Table of maximum atomic spin moment and maximum gap near the Fermi level, point defects in crystals that contain nitrogen

The table lists the maximum atomic spin moment and maximum gap near the Fermi level of 9 point defects in crystals that contain nitrogen. All values were calculated with HSE06 in the unnamed code. Structures come from an earlier relaxation with r2SCAN.

| crystal | crystal structure | defect | max. spin moment of an atom (μB) | max. gap near the Fermi level (eV) |
|---|---|---|---|---|
| ZnGeN2 | Pna2_1 | Au-doped, cell of 32 atoms | 0.36 | 1.11 |
| Hf3Ge3N8 | Imm2 | C-doped, cell of 28 atoms | 0.40 | 1.21 |
| Si2GeN4 | Imma | Ge vacancy, cell of 55 atoms | 0.53 | 1.29 |
| Mg3BN3 | P4/mmm | Mg vacancy (5-fold site), cell of 55 atoms | 0.37 | 1.37 |
| ScGa5N6 | R3 | N interstitial, cell of 25 atoms | 0.32 | 1.73 |
| Ge3N4 | P31c | Nb-doped, cell of 28 atoms | 0.49 | 2.20 |
| MgCN2 | P6_3/mmc | Sb-doped, cell of 72 atoms | 0.31 | 2.34 |
| Al2GaN3 | P3m1 | Mg-doped, cell of 48 atoms | 0.20 | 3.98 |
| Si5GeN8 | I-4 | 10% Al | 0.07 | 4.56 |

A larger maximum atomic spin moment usually goes with a smaller maximum gap near the Fermi level in this table. Compare Nb-doped Ge3N4 and Au-doped ZnGeN2. Nb-doped Ge3N4 has the larger maximum atomic spin moment, 0.49 μB against 0.36 μB. Its maximum gap near the Fermi level, 2.20 eV, is still larger than the 1.11 eV of Au-doped ZnGeN2. Top of the range in maximum atomic spin moment: the Ge vacancy in Si2GeN4, 0.53 μB. Bottom: Si5GeN8 with 10% Al, 0.07 μB.